The following table summarizes calculated density and lattice parameter a for 10 crystals with the zinc-blende structure. The calculations employed vdW-DF as implemented in VASP 6.6.1. The mean atomic mass listed in the table is derived from the composition rather than from the calculations.

```
crystal  density (g/cm³)  mean atomic mass (u)  a (Å)
GaF                 3.06                 44.36   5.77
SiC                 3.11                 20.05   4.41
BN                  3.40                 12.41   3.65
GaP                 3.85                 50.35   5.58
BeTe                4.79                 68.31   5.74
BAs                 4.92                 42.87   4.87
GaSb                5.03                 95.74   6.32
HgS                 6.73                116.33   6.13
HgTe                6.94                164.09   6.80
HgSe                7.07                139.78   6.40
```

The lattice parameter a ranges from 3.65 Å for BN to 6.80 Å for HgTe. In general, the mean atomic mass is higher where the lattice parameter a is larger, although the relation is not strict. One departure from the trend concerns GaF and GaP: the lattice parameter a of GaF is larger (5.77 Å versus 5.58 Å), yet its mean atomic mass (44.36 u) is lower than that of GaP (50.35 u). Averaged over the 3 crystals that contain mercury, the lattice parameter a is 6.44 Å. The other crystals average 5.19 Å. Descending one group of the periodic table, as in HgS 6.13 Å, HgSe 6.40 Å, HgTe 6.80 Å, the lattice parameter a rises monotonically.